Record of defect formation energy, outward shift of the neighbours and maximum shift of a host atom for point defects in crystals that contain nitrogen

Calculated values of defect formation energy, outward shift of the neighbours and maximum shift of a host atom for 9 point defects in crystals that contain nitrogen are given below. All runs used MACE-MPA-0 in MACE 0.3.16.

| crystal | crystal structure | defect | defect formation energy (eV) | mean outward shift of neighbours (Å) | max. shift of a host atom (Å) |
|---|---|---|---|---|---|
| Hf4C3N | Pm-3m | C-on-N antisite, cell of 32 atoms | 2.1 | 0.0 | 0.02 |
| Zr3HfCN3 | R3m | Hf vacancy, cell of 31 atoms | 3.5 | 0.1 | 0.13 |
| Sc3AlN4 | R-3m | Al vacancy, cell of 31 atoms | 7.0 | 0.1 | 0.14 |
| Ga7InN8 | P3m1 | In-on-Ga antisite (site 7 of 7), cell of 48 atoms | 1.3 | 0.2 | 0.16 |
| YSc2InN4 | R3m | Sc vacancy (site 1 of 2), cell of 31 atoms | 7.2 | 0.1 | 0.16 |
| Si3Ge3N8 | R-3m | N vacancy (next to 1 Ge and 3 Si), cell of 27 atoms | 4.0 | 0.0 | 0.19 |
| Sc3AlGaN5 | I4mm | Ga vacancy, cell of 49 atoms | 2.0 | 0.2 | 0.27 |
| Al2PN | P3m1 | Al vacancy (3-fold site), cell of 35 atoms | 2.6 | 0.5 | 0.48 |
| GaAl3N4 | Pmn2_1 | Al vacancy (site 2 of 3), cell of 31 atoms | 8.0 | 0.4 | 0.84 |

Of the crystals in the table, the Al vacancy in GaAl3N4 had the largest maximum shift of a host atom (0.84 Å) and the C-on-N antisite in Hf4C3N the smallest maximum shift of a host atom (0.02 Å). Crystals with a larger outward shift of the neighbours mostly had a larger maximum shift of a host atom as well. One case ran the other way: the Hf vacancy in Zr3HfCN3, with the larger outward shift of the neighbours (0.1 Å against 0.0 Å for the N vacancy in Si3Ge3N8), had a maximum shift of a host atom of 0.13 Å, smaller than the 0.19 Å of the N vacancy in Si3Ge3N8. For the 4 crystals that contain aluminium, the mean maximum shift of a host atom came to 0.43 Å. For the remaining crystals it came to 0.13 Å.

All defects were treated as neutral, and the energies refer to atoms exchanged with the pure elements.